Computed density and mean nearest-neighbour distance for crystals that contain hafnium

For 8 crystals that contain hafnium, we calculated the density and mean nearest-neighbour distance. The calculations used SevenNet-l3i5 and were carried out in SevenNet. No calculation was needed for the mean atomic mass. The chemical formula fixes it.

```
crystal     structure  density (g/cm³)  mean nearest-neighbour distance (Å)  mean atomic mass (u)
HfTi4VN6         P3m1             7.13                               2.1263                  42.1
Zr6HfMoO16       I222             5.09                               2.0807                  44.9
Mg2Hf3O8       P6_3mc             7.19                               2.0626                  54.8
Hf3NbO8          C222             7.42                               2.0665                  63.0
LaHfNO2          Imma             8.61                               2.1593                  72.7
HfMoN2          P-6m2            11.25                               2.2354                  75.6
Hf4CrN5          I4/m            12.16                               2.2354                  83.6
Hf2Ag            Cmmm            12.58                               3.0552                 155.0
```

The density is highest for Hf2Ag (12.58 g/cm³) and lowest for Zr6HfMoO16 (5.09 g/cm³). As a rule, the mean atomic mass is higher where the density is higher. Compare HfTi4VN6 with Zr6HfMoO16. The density is 7.13 g/cm³ for HfTi4VN6 and 5.09 g/cm³ for Zr6HfMoO16. The mean atomic mass is 42.1 u for HfTi4VN6 and 44.9 u for Zr6HfMoO16. So HfTi4VN6 has the higher density but the lower mean atomic mass. Heavier atoms alone do not make a crystal dense. In Zr6HfMoO16, each atom claims 14.65 Å³, against 9.80 Å³ in HfTi4VN6. That extra space leaves Zr6HfMoO16 with the lower density. Density is mean atomic mass over volume per atom, and here the volume wins.